Calculated values of minimum direct gaps are tabulated for 12 crystals with the zinc-blende structure. The method is LDA and the program Elk. All structures were first relaxed using r2SCAN. Unlike the other columns, the mean atomic mass comes directly from the formula.

```json
[
  {"crystal": "BN", "mean atomic mass (u)": 12.41, "minimum direct gap (eV)": 8.71},
  {"crystal": "BeO", "mean atomic mass (u)": 12.51, "minimum direct gap (eV)": 7.55},
  {"crystal": "SiC", "mean atomic mass (u)": 20.05, "minimum direct gap (eV)": 4.51},
  {"crystal": "TiC", "mean atomic mass (u)": 29.94, "minimum direct gap (eV)": 0.36},
  {"crystal": "LiBr", "mean atomic mass (u)": 43.42, "minimum direct gap (eV)": 4.64},
  {"crystal": "MgSe", "mean atomic mass (u)": 51.64, "minimum direct gap (eV)": 2.40},
  {"crystal": "CuBr", "mean atomic mass (u)": 71.72, "minimum direct gap (eV)": 0.31},
  {"crystal": "ZnSe", "mean atomic mass (u)": 72.18, "minimum direct gap (eV)": 1.04},
  {"crystal": "MgTe", "mean atomic mass (u)": 75.95, "minimum direct gap (eV)": 2.18},
  {"crystal": "HfC", "mean atomic mass (u)": 95.25, "minimum direct gap (eV)": 0.21},
  {"crystal": "CdSe", "mean atomic mass (u)": 95.69, "minimum direct gap (eV)": 0.27},
  {"crystal": "ZnTe", "mean atomic mass (u)": 96.49, "minimum direct gap (eV)": 0.99}
]
```

Crystals with a higher mean atomic mass mostly have a smaller minimum direct gap. The tendency does not hold for MgTe and TiC. Although MgTe has the higher mean atomic mass of the two (75.95 u, 29.94 u), its minimum direct gap of 2.18 eV is larger than the 0.36 eV of TiC. The extremes of minimum direct gap are BN with 8.71 eV and HfC with 0.21 eV.